## Band gaps of crystals that contain lead

Listed below are 10 crystals that contain lead. Their band gaps were calculated in GPAW with rSCAN. Structures were relaxed beforehand with rev-vdW-DF2. Unlike the other columns, mean atomic mass follows directly from the formula.

| crystal | structure | band gap (eV) | mean atomic mass (u) |
|---|---|---|---|
| PbBr2 | Cmce | 2.84 | 122.34 |
| PbI2 | Cmce | 2.58 | 153.67 |
| CdPbS2 | P3m1 | 1.28 | 95.93 |
| ZnPbS2 | P3m1 | 0.99 | 84.17 |
| Pb2SeS | P4/mmm | 0.47 | 131.36 |
| CuGe2Pb3O6 | P4mm | 0.00 | 77.20 |
| Cu2SnPbS5 | P3m1 | 0.00 | 68.14 |
| SiPb7C8 | P3m1 | 0.00 | 98.41 |
| GePbCO | P3m1 | 0.00 | 76.96 |
| Si3Sn2Pb2C3 | P3m1 | 0.00 | 77.21 |

The 3 crystals that contain carbon have a mean band gap of 0.00 eV, the others 1.17 eV. Mean atomic mass and band gap tend to rise together in this table. Against the trend, Pb2SeS has a higher mean atomic mass than CdPbS2, 131.36 u against 95.93 u, while its band gap of 0.47 eV is smaller than the 1.28 eV of CdPbS2.